Calculated lattice parameter a and effective electron mass across crystals of space group I4mm

The table lists the lattice parameter a and effective electron mass of 6 crystals of space group I4mm, which we calculate with AM05 in SIESTA 5.4.2. Some of these crystals exist only on paper, and calculations like these do not reveal whether every one of them can be made.

\begin{tabular}{lrr}
\hline
crystal & a (Å) & electron mass (mₑ) \\
\hline
HfSnPb2O6 & 5.8251 & 0.313 \\
HfWO5 & 5.2795 & 0.412 \\
RbLi2CuO2 & 4.0291 & 0.689 \\
SrLi2TaNbO7 & 3.9573 & 0.413 \\
KLi2CuO2 & 3.8777 & 0.850 \\
NaLi2CuO2 & 3.6672 & 1.079 \\
\hline
\end{tabular}

The table places NaLi2CuO2 at the top in effective electron mass, with 1.079 mₑ, and HfSnPb2O6 at the bottom, with 0.313 mₑ. Where the effective electron mass is larger, the lattice parameter a is usually smaller. RbLi2CuO2 and SrLi2TaNbO7 run against this tendency: RbLi2CuO2 has the larger effective electron mass of the two (0.689 mₑ against 0.413 mₑ), yet its lattice parameter a, 4.0291 Å, is larger than that of SrLi2TaNbO7, 3.9573 Å. Compare HfWO5 and SrLi2TaNbO7: the effective electron mass is almost equal (0.412 mₑ, 0.413 mₑ), whereas the lattice parameter a differs clearly (5.2795 Å, 3.9573 Å).